Computed shear modulus, elastic constant C13 and maximum zone-centre phonon frequency without LO shift for crystals of space group P-4m2

All entries are calculated values: the shear modulus, elastic constant C13 and maximum zone-centre phonon frequency without LO shift of 15 crystals of space group P-4m2, computed with SevenNet-l3i5 using SevenNet.

| crystal | shear modulus (GPa) | C13 (GPa) | max. phonon at Γ, no LO shift (cm⁻¹) |
|---|---|---|---|
| Co3Ni3Ru2 | 104 | 193.66 | 294 |
| CoNi3PdPt3 | 79 | 214.75 | 266 |
| MnFeNi3Pt3 | 72 | 216.19 | 269 |
| FeCoNi3Pd3 | 57 | 108.67 | 241 |
| NbCo3Cu3Ru | 47 | 174.69 | 241 |
| Si14GeSn | 43 | 59.47 | 444 |
| Gd2MnFeSi2 | 42 | 80.33 | 364 |
| NbMnCo3Cu3 | 38 | 92.77 | 242 |
| Zn5CuO6 | 31 | 120.63 | 526 |
| Sc2MnFeSi2 | 22 | 114.83 | 357 |
| SiGe2Pb | 20 | 52.95 | 339 |
| TiAlAs2 | 13 | 66.13 | 279 |
| Mn2AgPdAs2 | 12 | 59.32 | 241 |
| GaTlSb2 | 11 | 30.02 | 179 |
| TiAlSb2 | 9 | 49.15 | 250 |

The highest elastic constant C13 in the table belongs to MnFeNi3Pt3 (216.19 GPa), the lowest elastic constant C13 to GaTlSb2 (30.02 GPa). A higher shear modulus is, for most entries, accompanied by a higher elastic constant C13. Si14GeSn and Sc2MnFeSi2 run counter to this tendency. With 43 GPa, Si14GeSn has a higher shear modulus than Sc2MnFeSi2 with 22 GPa, but a lower elastic constant C13: 59.47 GPa compared with 114.83 GPa. The comparison of Co3Ni3Ru2 with MnFeNi3Pt3 also departs from the trend. Although the shear modulus of Co3Ni3Ru2 is higher (104 GPa compared with 72 GPa), its elastic constant C13 of 193.66 GPa is lower than the 216.19 GPa found for MnFeNi3Pt3. The 4 crystals that contain nickel have a mean elastic constant C13 of 183.32 GPa, compared with 81.84 GPa for the others.